Calculated elastic constant C11, minimum direct gap and elastic constant C44 of crystals of three elements

The table below gathers 14 crystals of three elements and gives their elastic constant C11, minimum direct gap and elastic constant C44, all calculated with r2SCAN in the unnamed plane-wave code.

```
crystal	C11 (GPa)	minimum direct gap (eV)	C44 (GPa)
CaWO4 (I4_1/amd)	157	4.92	24.3
ThGeO4 (I4_1/amd)	294	4.87	55.4
LuGaO3 (R3c)	330	4.34	71.6
Li3NbS4 (P-43m)	32	3.39	3.8
MgZn2S3 (P3m1)	119	2.90	23.5
CuScO2 (R-3m)	224	2.47	20.9
Mg5ZnS6 (P4/mmm)	160	2.35	60.1
TaAgO3 (Fd-3m)	217	1.96	80.3
LiRhO2 (R-3m)	274	1.88	40.5
CaZnO2 (P-6m2)	145	1.76	66.9
Zn5CdTe6 (P3m1)	78	1.48	18.0
Mg5ZnSe6 (P4/mmm)	131	1.47	48.5
Na2PdC2 (P-3m1)	50	1.09	9.4
Ga2InAs3 (P6_3mc)	119	0.29	31.3
```

The highest elastic constant C11 in the table belongs to LuGaO3, at 330 GPa, while Li3NbS4 sits at the other end with 32 GPa. In most cases, the crystals with the higher elastic constant C11 are also the ones with the higher elastic constant C44. The trend does not always hold. CuScO2 has a higher elastic constant C11 than Mg5ZnSe6 (224 GPa against 131 GPa), yet its elastic constant C44 is lower: 20.9 GPa compared with 48.5 GPa. CaWO4 and Mg5ZnS6 are almost identical in elastic constant C11, at 157 GPa and 160 GPa, yet their elastic constant C44 differs clearly: 24.3 GPa against 60.1 GPa.